Calculated values of the lattice parameter a and density follow for 6 crystals of space group P-6m2 that contain sulfur. The method is LDA, and the program is the unnamed code. Mean atomic masses are obtained from the formulas, independently of any calculation.

| crystal | a (Å) | density (g/cm³) | mean atomic mass (u) |
|---|---|---|---|
| ReWS4 | 3.11 | 8.21 | 83.0 |
| NbMoS4 | 3.20 | 4.99 | 52.8 |
| TiReS4 | 3.22 | 5.85 | 60.4 |
| TaNbW2Se4S4 | 3.26 | 7.97 | 90.5 |
| ZrMoS4 | 3.30 | 4.64 | 52.6 |
| Ga2SeS | 3.63 | 4.72 | 62.6 |

The largest lattice parameter a belongs to Ga2SeS (3.63 Å), the smallest lattice parameter a to ReWS4 (3.11 Å). A higher density generally goes with a smaller lattice parameter a. TaNbW2Se4S4 and NbMoS4 run against this tendency. TaNbW2Se4S4 has the higher density, 7.97 g/cm³ against 4.99 g/cm³, but its lattice parameter a, 3.26 Å, is larger than the 3.20 Å of NbMoS4.